This table covers 13 vanadium-doped crystals. It shows the gap between filled and empty levels and maximum atomic spin moment of each. The values were computed with PBEsol, using the unnamed plane-wave code.

<table>
<tr><th>crystal</th><th>crystal structure</th><th>defect</th><th>gap between filled and empty levels (eV)</th><th>max. spin moment of an atom (μB)</th></tr>
<tr><td>ZnCu2SiTe4</td><td>I-42m</td><td>V-doped, cell of 32 atoms</td><td>0.000</td><td>1.4</td></tr>
<tr><td>CaMoO4</td><td>I4_1/a</td><td>V-doped, cell of 48 atoms</td><td>0.000</td><td>0.1</td></tr>
<tr><td>Mg3WN4</td><td>Pmn2_1</td><td>V-doped, cell of 32 atoms</td><td>0.000</td><td>0.2</td></tr>
<tr><td>AgMo2BiO8</td><td>I-4</td><td>V-doped, cell of 24 atoms</td><td>0.000</td><td>0.2</td></tr>
<tr><td>GaN</td><td>zinc blende</td><td>V-doped, cell of 32 atoms</td><td>0.000</td><td>1.4</td></tr>
<tr><td>ZnAg2GeTe4</td><td>I-4</td><td>V-doped, cell of 32 atoms</td><td>0.000</td><td>1.3</td></tr>
<tr><td>Cu2SiS3</td><td>Cc</td><td>V-doped, cell of 36 atoms</td><td>0.030</td><td>1.0</td></tr>
<tr><td>MgMoO4</td><td>C2/m</td><td>V-doped, cell of 24 atoms</td><td>0.045</td><td>0.3</td></tr>
<tr><td>CdCuAgSiTe4</td><td>I-4</td><td>V-doped, cell of 40 atoms</td><td>0.103</td><td>1.2</td></tr>
<tr><td>HfSn3O8</td><td>C222</td><td>V-doped, cell of 48 atoms</td><td>0.119</td><td>0.7</td></tr>
<tr><td>Sr2SnO4</td><td>Cmce</td><td>V-doped, cell of 28 atoms</td><td>0.183</td><td>0.8</td></tr>
<tr><td>AlP</td><td>zinc blende</td><td>V-doped, cell of 54 atoms</td><td>0.396</td><td>1.6</td></tr>
<tr><td>GeO2</td><td>rutile</td><td>V-doped, cell of 24 atoms</td><td>0.548</td><td>0.8</td></tr>
</table>

The gap between filled and empty levels and the maximum atomic spin moment seem unrelated in this set.